Using GPAW at the r2SCAN level, we calculated the lattice parameter a and band gap of 8 crystals of space group Fm-3m that contain iodine. The results are tabulated below.

```
crystal    a (Å)  band gap (eV)
Li8ICl7  10.5202          5.748
LaI3      8.2469          1.574
Rb2SnI6  11.7047          0.347
Rb2TeI6  11.7710          1.511
Cs2HfI6  11.8129          2.497
Cs2SnI6  11.8443          0.448
Cs2PdI6  11.5353          0.168
Rb2HfI6  11.6675          2.430
```

There is no obvious connection between the lattice parameter a and the band gap of these crystals.